## Crystals of space group P-42m: effective electron mass, density, formation energy and band gap

This table gathers the effective electron mass, density, formation energy and band gap of 7 crystals of space group P-42m, all computed at the PBE level with the unnamed code.

```
crystal,electron mass (mₑ),density (g/cm³),formation energy (eV/atom),band gap (eV)
NaLaTi4Pb2O12,0.69,6.559,-2.6439,1.768
BaSr3Sn4O12,0.28,6.354,-2.1762,1.382
Ba3SrSn4O12,0.26,6.734,-2.1660,0.992
Y2ScAlN4,0.34,4.155,-1.3207,0.899
LiAgO,0.63,4.826,-0.8820,0.822
LiCuS,0.15,3.894,-0.7158,0.639
Al4SbAs2P,0.17,3.501,-0.4069,0.648
```

A larger band gap usually goes along with a larger effective electron mass, although the pattern is not strict. The tendency does not hold everywhere. For BaSr3Sn4O12, the band gap is 1.382 eV, above the 0.822 eV of LiAgO, but the effective electron mass of BaSr3Sn4O12, 0.28 mₑ, is smaller than that of LiAgO, 0.63 mₑ.

Averaged over the 4 crystals that contain oxygen, the effective electron mass is 0.46 mₑ. For the remainder, the average is 0.22 mₑ. The effective electron mass ranges from 0.15 mₑ for LiCuS to 0.69 mₑ for NaLaTi4Pb2O12. The calculations with PBE generally produce slightly too large a volume, and the densities come out correspondingly low. Whether all of these crystals can be prepared is not something these calculations can settle, and several of them have so far existed only in theory.